For 13 crystals that contain arsenic, the elastic constant C11, transverse speed of sound, elastic constant C13 and elastic constant C33 were calculated with r2SCAN using GPAW 26.7.0, and the results are given below.

| crystal | structure | C11 (GPa) | transverse speed of sound (km/s) | C13 (GPa) | C33 (GPa) |
|---|---|---|---|---|---|
| CsZn4AsP2 | P4/mmm | 109 | 2.30 | 20.79 | 60.73 |
| MgGeAs2 | I-42d | 93 | 2.66 | 49.35 | 75.36 |
| Ga2InSb2As | I-4m2 | 103 | 2.38 | 40.25 | 85.97 |
| AlIn2As3 | I-4m2 | 116 | 2.58 | 48.69 | 92.35 |
| GaInAs2 | P-4m2 | 120 | 2.58 | 49.06 | 100.41 |
| Al3As2P | I-4m2 | 155 | 3.78 | 60.97 | 124.17 |
| Al3In3As5P | P3m1 | 123 | 2.82 | 36.28 | 136.26 |
| BeGeAs2 | I-42d | 135 | 3.46 | 48.43 | 138.06 |
| BeSiAs2 | I-42d | 147 | 3.94 | 53.20 | 149.36 |
| AlInAsP | P3m1 | 125 | 2.98 | 36.47 | 152.50 |
| Ga5BAs6 | P3m1 | 147 | 3.08 | 38.28 | 176.10 |
| NbAs | I4_1md | 290 | 3.46 | 115.84 | 236.34 |
| TaAs | I4_1md | 309 | 2.86 | 126.57 | 257.19 |

The elastic constant C33 and the elastic constant C11 tend to rise together: a higher elastic constant C33 usually goes with a higher elastic constant C11. The tendency does not hold for AlInAsP and Al3As2P. Although the elastic constant C33 of AlInAsP, 152.50 GPa, is higher than that of Al3As2P, 124.17 GPa, its elastic constant C11 of 125 GPa is lower than the 155 GPa of Al3As2P.